The following table collects the calculated substitution energy, change in volume per atom and distance to the site's neighbours of 7 niobium-doped crystals. The calculations were carried out in the unnamed plane-wave code at the PBEsol level.

```json
[
  {"crystal": "MoSi2", "crystal structure": "P6_222", "defect": "Nb-doped, cell of 27 atoms", "substitution energy (eV)": -0.18, "change in volume (%)": 0.90, "mean distance to neighbours (Å)": 2.630},
  {"crystal": "TiCr2", "crystal structure": "cubic Laves", "defect": "Nb-doped, cell of 24 atoms", "substitution energy (eV)": 0.05, "change in volume (%)": 0.54, "mean distance to neighbours (Å)": 2.856},
  {"crystal": "WMoN2", "crystal structure": "Pmc2_1", "defect": "Nb-doped, cell of 32 atoms", "substitution energy (eV)": -1.22, "change in volume (%)": 0.36, "mean distance to neighbours (Å)": 2.196},
  {"crystal": "Ta15W", "crystal structure": "Pm-3m", "defect": "Nb-doped, cell of 32 atoms", "substitution energy (eV)": 0.00, "change in volume (%)": -0.04, "mean distance to neighbours (Å)": 2.855},
  {"crystal": "ScTaO4", "crystal structure": "P2/c", "defect": "Nb-doped, cell of 24 atoms", "substitution energy (eV)": 0.65, "change in volume (%)": -0.06, "mean distance to neighbours (Å)": 2.003},
  {"crystal": "ZrHfSbAs", "crystal structure": "P6_3mc", "defect": "Nb-doped, cell of 32 atoms", "substitution energy (eV)": 1.47, "change in volume (%)": -0.68, "mean distance to neighbours (Å)": 2.754},
  {"crystal": "SrCaZr2Al8", "crystal structure": "R3m", "defect": "Nb-doped, cell of 48 atoms", "substitution energy (eV)": 1.02, "change in volume (%)": -0.68, "mean distance to neighbours (Å)": 3.153}
]
```

A larger change in volume per atom goes, as a rule, with a lower substitution energy. Of Nb-doped MoSi2 and Nb-doped WMoN2, it is Nb-doped MoSi2 that has the larger change in volume per atom (0.90 %, against 0.36 % for Nb-doped WMoN2). Its substitution energy, however, is higher: -0.18 eV against -1.22 eV. Each defect is neutral, and its energy is computed for atoms exchanged with the pure elements.